**Point defects in crystals that contain carbon compared by defect formation energy and density of states near the Fermi level**

This table gives the defect formation energy and density of states near the Fermi level of 8 point defects in crystals that contain carbon. The figures were calculated, using r2SCAN within VASP.

| crystal | crystal structure | defect | defect formation energy (eV) | DOS within 0.4 eV of the Fermi level (states/eV per atom) |
|---|---|---|---|---|
| TiTaC | P3m1 | Ti-on-Ta antisite, cell of 27 atoms | 0.0 | 0.71 |
| Ti4Al2WC3 | R3m | Al-on-W antisite, cell of 40 atoms | 1.0 | 0.34 |
| Si2Pb3C | I-4m2 | Pb vacancy (next to 4 Si), cell of 29 atoms | 0.2 | 0.23 |
| Ge2PbC3 | P3m1 | Cu interstitial, cell of 25 atoms | 3.7 | 0.20 |
| ZrHfC2 | R-3m | C vacancy, cell of 27 atoms | 1.6 | 0.16 |
| Si2GeC | P3m1 | Ge-on-Si antisite (4-fold site), cell of 36 atoms | 0.6 | 0.16 |
| Hf4TiC5 | R-3m | C vacancy (site 2 of 3), cell of 39 atoms | 1.8 | 0.16 |
| Si4GeSn2C5 | Cm | C interstitial, cell of 37 atoms | 3.7 | 0.10 |

The defect formation energy and the density of states near the Fermi level tend to move in opposite directions: a higher defect formation energy mostly goes with a lower density of states near the Fermi level. The trend does not hold for the Cu interstitial in Ge2PbC3 and the C vacancy in ZrHfC2. Although the defect formation energy of the Cu interstitial in Ge2PbC3 is higher (3.7 eV against 1.6 eV), its density of states near the Fermi level of 0.20 states/eV per atom is higher than the 0.16 states/eV per atom of the C vacancy in ZrHfC2. Averaged over the 3 crystals that contain germanium, the defect formation energy is 2.7 eV. For the remaining crystals it is 0.9 eV.